Density of states near the Fermi level, mean nearest-neighbour distance, formation energy and density for crystals of space group P4/mmm

Below are 7 crystals of space group P4/mmm with their density of states near the Fermi level, mean nearest-neighbour distance, formation energy and density. Each value was computed in VASP at the PBE level.

```
crystal    DOS within 0.2 eV of the Fermi level (states/eV per atom)  mean nearest-neighbour distance (Å)  formation energy (eV/atom)  density (g/cm³)
TaNbGe2                                                        0.704                                 2.63                        0.01              9.6
Ca2TiMoO6                                                      0.254                                 2.09                       -2.73              4.4
Fe6CoNi                                                        0.792                                 2.46                       -0.01              8.1
Al4CuRu                                                        0.358                                 2.54                       -0.29              4.5
TiNbB2                                                         0.358                                 2.28                       -0.50              5.6
MgCdAg2                                                        0.263                                 2.92                       -0.16              7.7
Ba2NbCoO6                                                      0.298                                 2.16                       -2.39              6.3
```

The density is highest for TaNbGe2 and lowest for Ca2TiMoO6. The two values are 9.6 g/cm³ and 4.4 g/cm³. In most cases, where the density is higher, the formation energy is higher. Compare Ba2NbCoO6 and Al4CuRu. Ba2NbCoO6 has the higher density, 6.3 g/cm³ against 4.5 g/cm³. Its formation energy, -2.39 eV/atom, is still lower than the -0.29 eV/atom of Al4CuRu. Volumes from PBE are usually slightly too large. So the densities are usually slightly too low.